Using GPAW, we computed the lattice parameter a and lattice parameter b of 8 crystals of space group P2/m that contain fluorine at the PBE level. The results are listed in the table.

```
crystal    a (Å)   b (Å)
Na5AgF6     5.84  3.3440
Mn3ZnF8     4.92  3.3051
Mn2ZnCoF8   4.87  3.2763
ZnCo3F8     4.74  3.2235
SrCuF3      4.67  3.9873
CaCuF3      4.37  3.6631
CdCuF3      4.28  3.5946
MgCuF3      3.85  3.1406
```

The lattice parameter a ranges from 3.85 Å for MgCuF3 to 5.84 Å for Na5AgF6. We find no evident connection between the lattice parameter b and the lattice parameter a for this set of crystals. The 4 crystals that contain copper have a mean lattice parameter a of 4.29 Å, compared with 5.09 Å for the remaining crystals.